Below are distance to the site's neighbours and change in volume per atom for 12 point defects in crystals that contain silicon. These are calculated values, obtained with r2SCAN in VASP.

```
crystal     crystal structure                      defect  mean distance to neighbours (Å)  change in volume (%)
Si2Ge3Sn2C               Pmm2                    12.5% Ga                             2.16                 -1.78
SiGe                      R3m                     14.3% P                             2.35                 -1.74
IrSi                    P2_13  Fe-doped, cell of 32 atoms                             2.67                 -1.22
Si10GeSn5                  P2  Mg-doped, cell of 32 atoms                             2.60                 -0.14
Si3Sn                   P-4m2                      10% Bi                             2.67                  0.28
Si5Sn                    P3m1  Bi-doped, cell of 24 atoms                             2.64                  0.43
SiGe7                     R3m  As-doped, cell of 32 atoms                             2.51                  1.17
SiGe2                    C2/m                      25% Mn                             2.45                  1.60
ZrSi2                    Cmcm   Y-doped, cell of 30 atoms                             2.88                  1.65
MoSi2                  P6_222  Zr-doped, cell of 27 atoms                             2.68                  2.38
Si8GeSn3                 P31m                    12.5% Sb                             2.75                  4.86
WSiGe                    Pmmn                      25% Zr                             2.76                  5.03
```

For WSiGe with 25% Zr the change in volume per atom is 5.03 %, the largest value here. For Si2Ge3Sn2C with 12.5% Ga it is -1.78 %, the smallest value. The change in volume per atom and the distance to the site's neighbours tend to increase together in this table. SiGe2 with 25% Mn and Fe-doped IrSi go against this tendency. SiGe2 with 25% Mn has the larger change in volume per atom of the two (1.60 % against -1.22 %). Yet its distance to the site's neighbours is smaller: 2.45 Å against 2.67 Å.